Table of density of states near the Fermi level and bulk modulus for crystals with the rock-salt structure

Listed below are 6 crystals with the rock-salt structure with their density of states near the Fermi level and bulk modulus, as obtained from rVV10 calculations in VASP 6.6.1.

```
crystal  DOS within 0.2 eV of the Fermi level (states/eV per atom)  bulk modulus (GPa)
TaC                                                          0.328              311.25
VC                                                           0.598              294.85
TiC                                                          0.152              246.61
HfC                                                          0.141              234.18
ZrC                                                          0.155              216.14
ThN                                                          0.505              172.70
```

Of all entries, VC has the highest density of states near the Fermi level, at 0.598 states/eV per atom, and HfC the lowest, at 0.141 states/eV per atom. The bulk modulus and the density of states near the Fermi level appear to be unrelated for the crystals listed here. The series TiC 0.152 states/eV per atom, ZrC 0.155 states/eV per atom, HfC 0.141 states/eV per atom differs only in one element, taken from successive periods of the same group. The density of states near the Fermi level changes direction along the series.